Comparing density of states near the Fermi level, surface energy and maximum atomic spin moment among films that contain iron

Below, 7 films that contain iron are compared by their density of states near the Fermi level, surface energy and maximum atomic spin moment, each calculated with PBE as implemented in GPAW 26.7.0 with local orbitals.

```
crystal,crystal structure,film,DOS within 0.2 eV of the Fermi level (states/eV per atom),surface energy (J/m²),max. spin moment of an atom (μB)
Fe3Si(110),Fm-3m,7.9 Å,0.88,2.542,2.567
GaFe3(111),Cu3Au type,8.4 Å,0.86,2.187,2.464
FeCl2(100),rutile,8.9 Å,0.99,0.238,3.430
FeRh(110),CsCl type,10.6 Å,0.89,2.020,3.169
AlFe(110),CsCl type,10.2 Å,1.01,2.000,1.903
FeCo(110),CsCl type,10.0 Å,0.72,2.842,2.810
Fe3Pt(111),Cu3Au type,8.6 Å,1.18,2.147,2.799
```

Within this table, the surface energy and the maximum atomic spin moment show no clear relation to each other. FeRh(110) and AlFe(110) have nearly the same surface energy (2.020 J/m² and 2.000 J/m²), yet their maximum atomic spin moment values differ clearly, at 3.169 μB and 1.903 μB. Among these crystals, FeCl2(100) has the largest maximum atomic spin moment at 3.430 μB, while AlFe(110) has the smallest at 1.903 μB.